The volume per atom, density and minimum direct gap of crystals of three elements

The table lists the volume per atom, density and minimum direct gap of 10 crystals of three elements, all calculated with r2SCAN in VASP 6.6.1.

| crystal | volume per atom (Å³) | density (g/cm³) | minimum direct gap (eV) |
|---|---|---|---|
| Mg4Zn3O7 (R3m) | 9.471 | 5.076 | 3.04 |
| ZrSiO4 (P2_1) | 10.041 | 5.052 | 2.92 |
| LiNO2 (Imm2) | 9.927 | 2.214 | 2.59 |
| CsAsCl4 (Cmmm) | 34.936 | 2.770 | 2.43 |
| Al3GaP4 (Cm) | 20.433 | 2.789 | 2.23 |
| Zn5HgS6 (Pm) | 20.522 | 4.854 | 1.78 |
| BeSnP2 (I-42d) | 19.874 | 3.962 | 1.40 |
| Ga4As3P (R3m) | 22.094 | 5.023 | 1.18 |
| KCdP (P4/nmm) | 25.817 | 3.913 | 1.05 |
| Pb2TeSe (P4mm) | 32.706 | 7.882 | 0.67 |

On the whole, the minimum direct gap falls as the volume per atom rises: where the volume per atom is larger, the minimum direct gap is mostly smaller. Compare CsAsCl4 with BeSnP2: the volume per atom of CsAsCl4, 34.936 Å³, exceeds that of BeSnP2, 19.874 Å³, yet the minimum direct gap of CsAsCl4, 2.43 eV, is larger than the 1.40 eV of BeSnP2. A mean volume per atom of 9.813 Å³ characterizes the 3 crystals that contain oxygen, while the remaining crystals average 25.197 Å³.